Minimum direct gaps for crystals of four elements

The following 7 crystals of four elements are listed with their minimum direct gaps, as calculated in Elk with PBEsol. The crystal structures were relaxed beforehand with LDA. Mean atomic mass: from the formula, not from the calculations.

```
crystal,structure,minimum direct gap (eV),mean atomic mass (u)
YInAg2Te4,I-4,1.2,116
Ba2ScTaO6,P4/mmm,1.1,60
Ba2ZrSnO6,Fm-3m,4.4,58
KLi2BN2,I4/mmm,4.0,15
Ba2TiSnO6,Fm-3m,3.2,54
SrCaHf2O6,P4/mmm,3.8,58
ScTaPb2O6,P4/mmm,2.0,74
```

The largest minimum direct gap belongs to Ba2ZrSnO6, at 4.4 eV. The smallest belongs to Ba2ScTaO6, at 1.1 eV. The table shows a tendency toward a lower mean atomic mass in crystals with a larger minimum direct gap. Ba2ZrSnO6 and Ba2TiSnO6 depart from this. The minimum direct gap of Ba2ZrSnO6 is larger (4.4 eV against 3.2 eV), but its mean atomic mass is higher (58 u against 54 u).